The table lists the substitution energy, maximum gap near the Fermi level and change in volume per atom of 6 rubidium-doped crystals, calculated with PBE in VASP.

| crystal | crystal structure | defect | substitution energy (eV) | max. gap near the Fermi level (eV) | change in volume (%) |
|---|---|---|---|---|---|
| Cs2SnCl6 | Fm-3m | Rb-doped, cell of 36 atoms | 0.2 | 2.651 | -1.0 |
| KNaTiF6 | F-43m | Rb-doped, cell of 36 atoms | 0.0 | 4.761 | 1.0 |
| BaTiO3 | R3m | Rb-doped, −1% biaxial strain in the (0001) plane, cell of 35 atoms | 4.5 | 2.520 | -0.1 |
| Ba2ZrTiO6 | Fm-3m | Rb-doped, cell of 40 atoms | 4.3 | 2.341 | 0.1 |
| CsLiSO4 | P6_3 | Rb-doped, cell of 28 atoms | 0.0 | 5.376 | -1.7 |
| K2PH4N | Pm | Rb-doped, cell of 32 atoms | 0.0 | 2.009 | 2.0 |

Among these crystals, the maximum gap near the Fermi level is largest for Rb-doped CsLiSO4 (5.376 eV) and smallest for Rb-doped K2PH4N (2.009 eV). In general, the maximum gap near the Fermi level is smaller where the change in volume per atom is larger. Rb-doped KNaTiF6 and Rb-doped BaTiO3 are one exception to this tendency: Rb-doped KNaTiF6 has the larger change in volume per atom (1.0 % against -0.1 %), yet its maximum gap near the Fermi level is larger (4.761 eV against 2.520 eV). Every defect carries no charge. The reference for exchanged atoms is the pure elements.